Table 1 lists the density, density of states near the Fermi level and volume per atom of 12 crystals that contain silicon, calculated at the LDA level with SIESTA.

```
crystal         structure  density (g/cm³)  DOS within 0.2 eV of the Fermi level (states/eV per atom)  volume per atom (Å³)
Si3C2                 R3m              3.1                                                       0.17                 11.69
ZrSi2                Cmcm              5.1                                                       0.21                 16.10
HfSi4Ge4C             R3m              5.2                                                       0.43                 18.92
ZrCoSi2            Pmn2_1              6.3                                                       0.44                 13.63
Ti3TaSi4               Pm              6.4                                                       0.45                 14.28
HfTiSi4              Amm2              6.4                                                       0.22                 14.62
Ti3IrSi4               Pm              6.7                                                       0.55                 13.88
Ru3Mo3SiGe2           P-6              9.9                                                       1.03                 14.20
CoPtSi2            Pmc2_1             10.0                                                       0.24                 12.85
HfTaSi2            P4/mmm             10.1                                                       0.53                 17.08
PtSi            CsCl type             13.2                                                       0.32                 14.02
Pt2Si        antifluorite             15.4                                                       0.57                 15.00
```

No clear relation between volume per atom and density of states near the Fermi level is apparent in this table. Ti3TaSi4 and Ru3Mo3SiGe2 have nearly the same volume per atom (14.28 Å³ and 14.20 Å³) but clearly different densities of states near the Fermi level (0.45 states/eV per atom and 1.03 states/eV per atom). Separating the 3 crystals that contain hafnium from the rest gives mean volumes per atom of 16.87 Å³ and 13.96 Å³, respectively.